The table below collects the product of resistivity and mean free path, Drude plasma energy and mean nearest-neighbour distance of 6 crystals with the fcc structure, all of which were calculated at the rev-vdW-DF2 level with VASP.

```
crystal  resistivity × mean free path (×10⁻¹⁶ Ω m²)  Drude plasma energy (eV)  mean nearest-neighbour distance (Å)
Ir                                            3.717                     10.48                                 2.73
Ag                                            8.478                      9.14                                 2.90
Pt                                            3.527                      8.66                                 2.79
Ni                                            4.058                      7.07                                 2.47
Hf                                            5.948                      6.54                                 3.14
Ti                                            5.261                      5.99                                 2.88
```

- Ni has the smallest mean nearest-neighbour distance in the table, 2.47 Å, whereas that of Hf, 3.14 Å, is the largest.
- Taken together, the entries show the product of resistivity and mean free path growing with the mean nearest-neighbour distance in most cases, so that a larger mean nearest-neighbour distance mostly goes with a larger product of resistivity and mean free path.
- One departure from the trend concerns Pt and Ni. Although the mean nearest-neighbour distance of Pt is larger, at 2.79 Å compared with 2.47 Å, its product of resistivity and mean free path is smaller, 3.527 ×10⁻¹⁶ Ω m² against 4.058 ×10⁻¹⁶ Ω m².